# Ionisation energy, minimum direct gap and electron affinity of films with (11-20) faces

The table below lists the ionisation energy, minimum direct gap and electron affinity of 10 films with (11-20) faces, all calculated with rev-vdW-DF2 in VASP. Each structure was first relaxed with PBE, and these calculations started from the result.

```
crystal           crystal structure                     film  ionisation energy (eV)  minimum direct gap (eV)  electron affinity (eV)
Cs6IClO2(11-20)               P-6m2                   16.2 Å                   2.606                    1.012                   1.595
CaHfPN(11-20)                   R3m                    7.0 Å                   4.064                    0.962                   3.170
ZnTe(11-20)                wurtzite                    8.7 Å                   5.534                    1.876                   3.657
SiGe4Sn(11-20)                 P3m1          6.2 Å, H-capped                   4.831                    1.419                   3.756
Al5As4P(11-20)                  R3m                    4.0 Å                   5.853                    2.151                   3.862
Ge2SnTe3(11-20)                   –  13 Å, Sn at the surface                   4.287                    0.260                   4.127
ZnCd2Te3(11-20)                P3m1                    9.2 Å                   5.461                    1.331                   4.131
ZnSiN2(11-20)                  R-3m                    8.5 Å                   5.609                    1.208                   4.401
Cd3SeS2(11-20)                 P3m1                    8.5 Å                   6.064                    1.438                   4.626
AlIn2AsP2(11-20)               P3m1                    6.2 Å                   5.461                    0.838                   4.809
```

There is a general tendency for the minimum direct gap to be larger where the ionisation energy is higher. A counterexample is Ge2SnTe3(11-20), whose ionisation energy (4.287 eV) is higher than that of Cs6IClO2(11-20) (2.606 eV) but whose minimum direct gap (0.260 eV) is smaller than the value for Cs6IClO2(11-20) (1.012 eV).